### Crystals of space group Fm-3m that contain oxygen: density and lattice parameter a

Below are density and lattice parameter a for 9 crystals of space group Fm-3m that contain oxygen. The values come from SevenNet-0 calculations run in SevenNet.

```
crystal    density (g/cm³)  a (Å)
Ba2BiSbO6             7.14  8.672
Ba2ZrHfO6             7.04  8.455
Sr2ZrHfO6             6.20  8.338
TiSnPb2O6             8.47  8.097
Sr2VInO6              5.53  8.066
Sr2TiNbO6             5.27  8.036
Na2NbSbO6             4.67  7.974
KTi2BiO6              6.05  7.846
NaLaTi2O6             4.94  7.804
```

- The density ranges from 4.67 g/cm³ for Na2NbSbO6 to 8.47 g/cm³ for TiSnPb2O6.
- Lattice parameter a and density tend to rise together. A larger lattice parameter a usually comes with a higher density.
- Ba2ZrHfO6 and TiSnPb2O6 go against this. Ba2ZrHfO6 has the larger lattice parameter a (8.455 Å against 8.097 Å), yet its density is lower: 7.04 g/cm³ against 8.47 g/cm³.
- Similar lattice parameter a does not mean similar density. For TiSnPb2O6 and Sr2VInO6, the lattice parameter a is 8.097 Å and 8.066 Å, the density 8.47 g/cm³ and 5.53 g/cm³.